**Calculated band gaps for crystals of space group Cm**

Calculations with r2SCAN in VASP 6.6.1 gave the band gaps listed here. The table holds 8 crystals of space group Cm. The atomic positions and cells were first relaxed with PBE. The mean atomic mass is not a calculated result. It follows from the formula.

| crystal | band gap (eV) | mean atomic mass (u) |
|---|---|---|
| CsLiH4SO5 | 4.946 | 21.33 |
| Y2ScAlO6 | 4.346 | 34.57 |
| Sc2AlGa3N6 | 2.400 | 34.18 |
| HfSi5Ge6 | 0.367 | 62.89 |
| Sn2Pb3SeS4 | 0.300 | 106.62 |
| ZnSnO3 | 0.000 | 46.42 |
| AlGa3Bi2As2 | 0.000 | 100.49 |
| SrHfAs6 | 0.000 | 89.46 |

Mean atomic mass and band gap tend to move in opposite directions. Where the mean atomic mass is higher, the band gap is usually smaller. The tendency does not hold for Sn2Pb3SeS4 and ZnSnO3. The mean atomic mass is 106.62 u for Sn2Pb3SeS4 and 46.42 u for ZnSnO3. The band gap is 0.300 eV for Sn2Pb3SeS4 and 0.000 eV for ZnSnO3, so larger for Sn2Pb3SeS4. The mean band gap is 3.097 eV for the 3 crystals that contain oxygen, and 0.613 eV for the others. These results say nothing about whether each crystal can be made. Some of them exist only on paper.